### A table of ionisation energy, electron affinity and band gap for films that contain chlorine

Using VASP with HSE06, the ionisation energy, electron affinity and band gap were calculated for 11 films that contain chlorine. The table below shows what came out. Before these calculations, the crystal structures had been relaxed with PBE.

```
crystal         crystal structure    film  ionisation energy (eV)  electron affinity (eV)  band gap (eV)
CsCl(001)               rock salt   3.5 Å                    6.56                    1.11           5.45
BaHCl(100)                 P4/nmm   4.4 Å                    6.43                    1.31           5.13
CsRbICl(11-20)                R3m   5.1 Å                    6.04                    1.37           4.66
Na2ClF(110)                P4/mmm  13.3 Å                    8.06                    1.38           6.67
LiCl(10-10)              wurtzite  10.2 Å                    8.50                    1.44           7.05
NaCuCl2(11-20)               P3m1   4.1 Å                    5.69                    2.06           3.63
Pb2ClOF(110)                 Cmme  10.6 Å                    6.35                    2.60           3.75
CuCl(11-20)              wurtzite   7.7 Å                    6.30                    3.18           3.12
CuAgCl2(11-20)               P3m1   5.9 Å                    6.78                    3.64           3.14
Cd2AsCl(11-20)               P3m1   9.0 Å                    5.53                    4.08           1.45
CdSbS2Cl(001)                Pnma  19.2 Å                    5.95                    4.31           1.64
```

The crystal with the largest band gap is LiCl(10-10) (7.05 eV), and the one with the smallest band gap is Cd2AsCl(11-20) (1.45 eV). Comparing any two crystals in the table, the one with the larger electron affinity will usually have the smaller band gap. This is a general pattern rather than a rule without exceptions. LiCl(10-10) does not follow this pattern. Its electron affinity of 1.44 eV is larger than the 1.31 eV of BaHCl(100), yet its band gap, 7.05 eV, is larger than that of BaHCl(100) (5.13 eV).